Crystals that contain chromium and their calculated transverse speed of sound, elastic constant C12 and Poisson's ratio

The table below gives the transverse speed of sound, elastic constant C12 and Poisson's ratio of 7 crystals that contain chromium, as calculated with PET-OMat-S in UPET 0.3.1.

```
crystal    structure  transverse speed of sound (km/s)  C12 (GPa)  Poisson's ratio
CrMo3N4        P-3m1                              4.76        183             0.24
Cr2Mo2CN3       P3m1                              5.12        160             0.23
CrNiGe      P6_3/mmc                              2.95        155             0.25
ZrCrCN           R3m                              4.54        150             0.26
CrH2        fluorite                              2.30        138             0.42
CrAlMoC       P6_3mc                              4.08         87             0.25
CrCdTeSe         R3m                              1.31         37             0.40
```

The Poisson's ratio ranges from 0.23 for Cr2Mo2CN3 to 0.42 for CrH2. A tendency is apparent: the Poisson's ratio is mostly lower in those crystals where the transverse speed of sound is higher. An exception is found in ZrCrCN and CrNiGe. The transverse speed of sound of ZrCrCN is higher (4.54 km/s against 2.95 km/s), but its Poisson's ratio, at 0.26, is higher than that of CrNiGe, at 0.25. The mean Poisson's ratio is 0.24 for the 3 crystals that contain molybdenum, as against 0.33 for the rest of the table.